Calculated maximum atomic spin moment, change in volume per atom and maximum gap near the Fermi level for silver-doped crystals

For 7 silver-doped crystals, we calculated the maximum atomic spin moment, change in volume per atom and maximum gap near the Fermi level with r2SCAN in VASP, and the results are collected below.

| crystal | crystal structure | defect | max. spin moment of an atom (μB) | change in volume (%) | max. gap near the Fermi level (eV) |
|---|---|---|---|---|---|
| ZnO | wurtzite | Ag-doped, cell of 36 atoms | 0.27 | 1.6 | 0.872 |
| TiO2 | I4_1/amd | Ag-doped, cell of 30 atoms | 0.34 | 2.0 | 1.271 |
| Mg4ZnO5 | C2/m | Ag-doped, cell of 30 atoms | 0.42 | 2.7 | 2.228 |
| Mg3MoN4 | Pmn2_1 | Ag-doped, cell of 32 atoms | 0.24 | 1.3 | 2.509 |
| RbCdF3 | cubic perovskite | Ag-doped, cell of 35 atoms | 0.56 | -0.5 | 2.758 |
| SiO2 | C2/c | Ag-doped, cell of 24 atoms | 0.40 | 0.5 | 4.537 |
| CaMgF4 | P4/mmm | Ag-doped, cell of 24 atoms | 0.60 | -0.5 | 5.294 |

The mean change in volume per atom is 1.7 % for the 4 crystals that contain oxygen and 0.1 % for all the others. Broadly speaking, crystals whose maximum gap near the Fermi level is larger mostly have a smaller change in volume per atom. This does not hold for Ag-doped Mg4ZnO5 and Ag-doped ZnO. The maximum gap near the Fermi level of Ag-doped Mg4ZnO5 is larger (2.228 eV against 0.872 eV), but its change in volume per atom of 2.7 % is larger than the 1.6 % of Ag-doped ZnO.